## Films with (110) faces: surface energy relative to the bulk and H2, electron affinity and minimum direct gap

For 8 films with (110) faces we have calculated the surface energy relative to the bulk and H2, electron affinity and minimum direct gap with PBEsol, and the runs were done in Quantum ESPRESSO 7.5. The results are tabulated below.

| crystal | crystal structure | film | surface energy against bulk and H2 (J/m²) | electron affinity (eV) | minimum direct gap (eV) |
|---|---|---|---|---|---|
| C(110) | diamond | 3.8 Å, H-capped | −0.8 | 1.10 | 2.77 |
| SnC(110) | zinc blende | 8.9 Å, H-capped | −0.2 | 2.77 | 1.83 |
| SiC(110) | zinc blende | 7.7 Å, H-capped | −0.1 | 3.18 | 2.08 |
| Si(110) | diamond | 9.6 Å, H-capped | 0.2 | 3.74 | 0.94 |
| Si3Sn(110) | C2/m | 7.7 Å, H-capped | 0.3 | 3.44 | 2.24 |
| SiSn(110) | zinc blende | 8.5 Å, H-capped | 0.3 | 3.41 | 1.15 |
| Ge(110) | diamond | 10.1 Å, H-capped | 0.3 | 3.70 | 1.02 |
| Sn(110) | diamond | 4.6 Å, H-capped | 0.4 | 3.56 | 1.57 |

Where the minimum direct gap is larger, the electron affinity is mostly smaller, though not in every case. Compare Si3Sn(110) and SnC(110). Although Si3Sn(110) has the larger minimum direct gap (2.24 eV, with 1.83 eV for SnC(110)), its electron affinity is larger, at 3.44 eV against 2.77 eV.